**Films with (010) faces: mean nearest-neighbour distance and work function**

What follows are calculated mean nearest-neighbour distance and work function for 10 films with (010) faces. I did the calculations in VASP 6.6.1 at the PBEsol level.

| crystal | crystal structure | film | mean nearest-neighbour distance (Å) | work function (eV) |
|---|---|---|---|---|
| Hf3C2N(010) | Immm | 9.1 Å | 2.2183 | 3.312 |
| ZrHf3CN(010) | Amm2 | 15.1 Å | 2.2189 | 3.449 |
| TiTaGe2(010) | Amm2 | 4.5 Å | 2.5897 | 3.624 |
| TiVSi2(010) | Cmmm | 4.2 Å | 2.5138 | 3.930 |
| In4AuPdSn4(010) | – | 12 Å, In at the surface | 2.7830 | 4.059 |
| VWSi4(010) | Cmmm | 7.8 Å | 2.5014 | 4.351 |
| Pd3P(010) | Pnma | 3.7 Å | 2.2859 | 4.657 |
| Ta3Mo2(010) | Fmmm | 4.6 Å | 2.6366 | 4.686 |
| Ni2Pd3PtSi3(010) | Amm2 | 21.2 Å | 2.3460 | 4.785 |
| PdPtSi2(010) | P2_1/m | 7.1 Å | 2.3791 | 4.870 |

PdPtSi2(010) comes out on top in work function at 4.870 eV, while Hf3C2N(010) sits at the bottom with 3.312 eV. Mean nearest-neighbour distance and work function don't seem to be connected here in any obvious way. If I take only the 4 crystals that contain palladium, the work function averages 4.593 eV. The others average 3.892 eV.